The table lists the ionisation energy, minimum direct gap and electron affinity of 7 single layers, calculated with HSE06@PBE in GPAW. The crystal structures had been relaxed with PBEsol beforehand.

| crystal | ionisation energy (eV) | minimum direct gap (eV) | electron affinity (eV) |
|---|---|---|---|
| ZrSn2Se6 | 6.341 | 1.659 | 5.18 |
| KBiCl4 | 8.055 | 3.878 | 4.40 |
| BAs | 5.108 | 1.184 | 3.92 |
| BiBr3 | 7.697 | 3.957 | 3.89 |
| GaIn2Te3 | 5.705 | 2.255 | 3.46 |
| W3MoTe8 | 4.814 | 1.630 | 3.18 |
| BeAl2S4 | 5.763 | 3.037 | 2.99 |

A higher ionisation energy generally goes with a larger minimum direct gap. ZrSn2Se6 and GaIn2Te3 run against this tendency. ZrSn2Se6 has the higher ionisation energy, 6.341 eV against 5.705 eV, but its minimum direct gap, 1.659 eV, is smaller than the 2.255 eV of GaIn2Te3. In the table, KBiCl4 has the highest ionisation energy, at 8.055 eV, and W3MoTe8 has the lowest ionisation energy, at 4.814 eV.